Computed defect formation energy and maximum shift of a host atom across oxygen vacancies

The following table gives defect formation energy and maximum shift of a host atom for each of 15 oxygen vacancies, as calculated at the MACE-MPA-0+D3(BJ) level in MACE.

```
crystal     crystal structure                                                                                        defect  defect formation energy (eV)  max. shift of a host atom (Å)
CdSnO3                    R32                                                     O vacancy (4-fold site), cell of 29 atoms                           3.7                           0.53
Zn3CdO4                  P3m1                                                     O vacancy (site 1 of 4), cell of 31 atoms                           4.4                           0.39
HfGeO4                 I4_1/a                                                                   O vacancy, cell of 23 atoms                           4.4                           0.31
TaNbO5                   Amm2  O vacancy (next to 1 Nb and 1 Ta), +2.4% biaxial strain in the (001) plane, cell of 27 atoms                           5.2                           0.29
PbGeO3       cubic perovskite                                                                   O vacancy, cell of 39 atoms                           3.2                           0.27
SiO2                 I4_1/amd                                                                   O vacancy, cell of 29 atoms                           3.7                           0.22
LiRuBi2O6              P2_1/c                                                     O vacancy (4-fold site), cell of 39 atoms                           2.9                           0.21
ZrTi2Pb3O9               P4mm                                                     O vacancy (site 2 of 6), cell of 29 atoms                           4.8                           0.19
LaZnPO                 P4/nmm                          O vacancy, −2.4% biaxial strain in the (001) plane, cell of 31 atoms                           5.8                           0.16
Li3BrO                  Pm-3m                                                                   O vacancy, cell of 39 atoms                           5.7                           0.16
KLaTi2O6                 Amm2                                                     O vacancy (site 2 of 3), cell of 39 atoms                           4.3                           0.15
SrO                 rock salt                                                                   O vacancy, cell of 31 atoms                           6.3                           0.11
Zr3HfO8                  Pmm2                                                     O vacancy (site 5 of 6), cell of 23 atoms                           5.8                           0.10
K2TaNbO6                 Amm2                                                     O vacancy (site 3 of 5), cell of 29 atoms                           5.2                           0.10
Mg5ZnO6                  P31m                                                     O vacancy (site 2 of 3), cell of 35 atoms                           6.9                           0.05
```

When the crystals are compared pairwise, the one with the larger maximum shift of a host atom mostly has the lower defect formation energy. Against this trend, the O vacancy in Zn3CdO4 has a larger maximum shift of a host atom than the O vacancy in LiRuBi2O6 (0.39 Å versus 0.21 Å), and still the defect formation energy of the O vacancy in Zn3CdO4 is higher: 4.4 eV against 2.9 eV. The largest maximum shift of a host atom in the table belongs to the O vacancy in CdSnO3, at 0.53 Å, and the smallest to the O vacancy in Mg5ZnO6, at 0.05 Å. The defect energies are for neutral defects, with atoms exchanged with the pure elements.